## Table of volume per atom, longitudinal speed of sound and elastic constant C13 for crystals of space group P-3m1

Using UPET at the PET-MAD-S 1.6 level, the volume per atom, longitudinal speed of sound and elastic constant C13 were obtained for 18 crystals of space group P-3m1. They are listed below.

```
crystal     volume per atom (Å³)  longitudinal speed of sound (km/s)  C13 (GPa)
KTlI2                     44.283                                2.11      10.58
InAuSn2                   26.353                                2.71      33.32
K2AgBr3                   31.259                                2.92      17.78
CdPb2Se3                  27.192                                3.23      41.75
Lu2ScCd9                  22.237                                3.25      36.93
Pb3SeS2                   27.675                                3.38      43.10
Ag3Bi2PSe6                23.273                                3.49      47.53
MgPb2Se3                  26.430                                3.53      39.95
BaCd2As2                  27.685                                3.72      29.11
Ge2SnTe2Se                26.980                                3.72      35.07
Ge3TeS2                   22.112                                4.62      40.16
TaMo2                     16.417                                4.79     128.90
SiGe5                     22.407                                4.99      34.13
NbMo2                     16.463                                5.26     122.77
Ca2NF                     15.574                                6.07      19.10
HfMoN2                    11.077                                6.41     237.73
Ba3ZrSn2O9                14.356                                6.54      89.87
ScInN2                    11.906                                7.46      94.62
```

ScInN2 has the highest longitudinal speed of sound in the table (7.46 km/s) and KTlI2 the lowest (2.11 km/s). Crystals with a larger volume per atom mostly have a lower longitudinal speed of sound.

The tendency does not hold for BaCd2As2 and InAuSn2. Although BaCd2As2 has the larger volume per atom of the two (27.685 Å³, 26.353 Å³), its longitudinal speed of sound of 3.72 km/s is higher than the 2.71 km/s of InAuSn2. Averaged over the 3 crystals that contain nitrogen, the longitudinal speed of sound is 6.65 km/s, against 3.88 km/s for the rest.